Below you will find 14 crystals that contain indium, each with its elastic constant C33 and shear modulus as calculated in SevenNet with SevenNet-l3i5.

<table>
<tr><th>crystal</th><th>C33 (GPa)</th><th>shear modulus (GPa)</th></tr>
<tr><td>AlGaIn2O4 (P-3m1)</td><td>420.8</td><td>59.41</td></tr>
<tr><td>Y3GaInN5 (R3m)</td><td>304.9</td><td>67.64</td></tr>
<tr><td>Mg2GaInO5 (P6_3/mmc)</td><td>215.8</td><td>50.71</td></tr>
<tr><td>HfZnIn2O6 (R-3)</td><td>191.6</td><td>52.35</td></tr>
<tr><td>In2CO (P-6m2)</td><td>183.7</td><td>43.50</td></tr>
<tr><td>Mg3In2O5F2 (I4/mmm)</td><td>165.7</td><td>24.29</td></tr>
<tr><td>YIn2BiO6 (P-3m1)</td><td>165.5</td><td>48.62</td></tr>
<tr><td>Na3Ga2In3N6 (P-6)</td><td>126.8</td><td>31.18</td></tr>
<tr><td>In2PF (P4/nmm)</td><td>99.3</td><td>12.59</td></tr>
<tr><td>In3SbAs2 (P3m1)</td><td>73.2</td><td>17.26</td></tr>
<tr><td>In3Sb2As (P3m1)</td><td>64.8</td><td>14.12</td></tr>
<tr><td>AlIn6Sb7 (R3)</td><td>59.1</td><td>12.75</td></tr>
<tr><td>GaInSb2 (P-4m2)</td><td>46.2</td><td>14.84</td></tr>
<tr><td>LiInSe2 (P-4m2)</td><td>42.0</td><td>14.19</td></tr>
</table>

The elastic constant C33 and the shear modulus mostly move together in this table, with a higher elastic constant C33 usually meaning a higher shear modulus. The tendency does not hold for In2PF and GaInSb2. Although In2PF has a higher elastic constant C33 (99.3 GPa against 46.2 GPa), its shear modulus (12.59 GPa) is lower than that of GaInSb2 (14.84 GPa). Of the crystals in the table, Y3GaInN5 has the highest shear modulus (67.64 GPa) and In2PF the lowest shear modulus (12.59 GPa).

Calculations of this sort don't establish that each crystal can be made, and some of them exist only on paper.